We used VASP 6.6.1 with r2SCAN to calculate the minimum direct gap and mean nearest-neighbour distance of 14 sheets that contain selenium. The table shows the values.

| crystal | minimum direct gap (eV) | mean nearest-neighbour distance (Å) |
|---|---|---|
| ZrPtSe3S | 1.0 | 2.52 |
| W4Se7S | 1.7 | 2.49 |
| NbGaSe2S2 | 0.4 | 2.39 |
| CdBi2Se4 | 1.6 | 2.85 |
| Tl2Se | 2.0 | 3.02 |
| InSbTeSe2 | 0.5 | 2.85 |
| SbAsTeSe2 | 1.1 | 2.81 |
| Ga3Se2S | 2.6 | 2.41 |
| YSbTe2Se | 1.4 | 2.94 |
| PdSe2 | 1.7 | 2.41 |
| Hf3TeSeS4 | 1.7 | 2.59 |
| GePb3TeSe2S | 1.4 | 2.72 |
| CdSe | 1.7 | 2.55 |
| ScSbTeSe2 | 0.9 | 2.82 |

The minimum direct gap is largest for Ga3Se2S and smallest for NbGaSe2S2. Across the table, the minimum direct gap does not predict the mean nearest-neighbour distance in any clear way. The 4 crystals that contain antimony have a mean minimum direct gap of 1.0 eV. The others have a mean of 1.6 eV.